The table lists the distance to the site's neighbours and maximum gap near the Fermi level of 15 gallium-doped crystals that contain germanium, calculated with r2SCAN in VASP 6.6.1.

| crystal | crystal structure | defect | mean distance to neighbours (Å) | max. gap near the Fermi level (eV) |
|---|---|---|---|---|
| Ru4Si3Ge | R3 | Ga-doped, cell of 32 atoms | 2.737 | 0.2 |
| Si7Ge | Pm | Ga-doped, cell of 32 atoms | 2.390 | 0.3 |
| Si3Ge | P3m1 | Ga-doped, cell of 36 atoms | 2.391 | 0.3 |
| Si3Ge5Sn2 | Cm | Ga-doped, cell of 30 atoms | 2.445 | 0.4 |
| Si9Ge | R3m | Ga-doped, cell of 40 atoms | 2.387 | 0.5 |
| Si7Ge6C | R3 | Ga-doped, cell of 28 atoms | 2.406 | 0.6 |
| GeSn3O8 | Cmmm | Ga-doped, cell of 24 atoms | 1.999 | 2.0 |
| Si3Ge2SnN8 | C2 | Ga-doped, cell of 28 atoms | 1.914 | 2.0 |
| ZnGeO3 | R3c | Ga-doped, cell of 40 atoms | 1.947 | 2.1 |
| GeSnO4 | P-42_1m | Ga-doped, cell of 24 atoms | 1.990 | 2.1 |
| SiGe5N8 | I-4 | Ga-doped, cell of 28 atoms | 1.913 | 2.5 |
| Mg4Si2GeSnN8 | P1 | Ga-doped, cell of 32 atoms | 1.932 | 2.9 |
| Si3Ge3N8 | P3 | Ga-doped, cell of 28 atoms | 1.898 | 3.5 |
| Mg2TiGeO6 | R3 | Ga-doped, cell of 40 atoms | 1.998 | 3.7 |
| ZrHfGe2O8 | I-4 | Ga-doped, cell of 24 atoms | 1.860 | 4.6 |

A larger maximum gap near the Fermi level is, for most entries, accompanied by a smaller distance to the site's neighbours. This does not apply to every pair. Ga-doped Mg2TiGeO6 has a larger maximum gap near the Fermi level than Ga-doped Si3Ge2SnN8 (3.7 eV and 2.0 eV) and nevertheless a larger distance to the site's neighbours (1.998 Å and 1.914 Å). The tendency is also not followed by Ga-doped Si7Ge6C relative to Ga-doped Si7Ge. The maximum gap near the Fermi level is larger for Ga-doped Si7Ge6C (0.6 eV) than for Ga-doped Si7Ge (0.3 eV), whereas the distance to the site's neighbours is larger for Ga-doped Si7Ge6C (2.406 Å) than for Ga-doped Si7Ge (2.390 Å).